Log entry: density and volume per atom of crystals of space group P2/m

The numbers in this table are calculated, not measured: density and volume per atom for 9 crystals of space group P2/m, from PBE runs in Quantum ESPRESSO. Mean atomic mass is worked out from the formula, not computed in the runs.

| crystal | mean atomic mass (u) | density (g/cm³) | volume per atom (Å³) |
|---|---|---|---|
| Pb6SeS5 | 124 | 7.451 | 27.531 |
| NiPtMo2 | 111 | 12.743 | 14.519 |
| CoNi2Pt | 93 | 12.535 | 12.300 |
| Hf3SiO8 | 58 | 8.223 | 11.637 |
| NaScTeS | 57 | 4.094 | 23.081 |
| Si3Ge | 39 | 3.078 | 21.156 |
| Zr3SiO8 | 36 | 5.031 | 11.820 |
| Ti3SiO8 | 25 | 4.142 | 10.012 |
| LiV2O4 | 25 | 3.967 | 10.334 |

Roughly speaking, density follows mean atomic mass: a higher mean atomic mass mostly goes with a higher density. Not every pair follows it. For Si3Ge the mean atomic mass is 39 u and for Ti3SiO8 it is 25 u, but the density of Si3Ge (3.078 g/cm³) is lower than that of Ti3SiO8 (4.142 g/cm³). The lower density of Si3Ge comes from its atoms taking up more room: 21.156 Å³ per atom for Si3Ge, 10.012 Å³ for Ti3SiO8. That outweighs the heavier atoms, since density is mean atomic mass over volume per atom. Hf3SiO8 and NaScTeS have nearly the same mean atomic mass (58 u and 57 u) but clearly different densities: 8.223 g/cm³ and 4.094 g/cm³.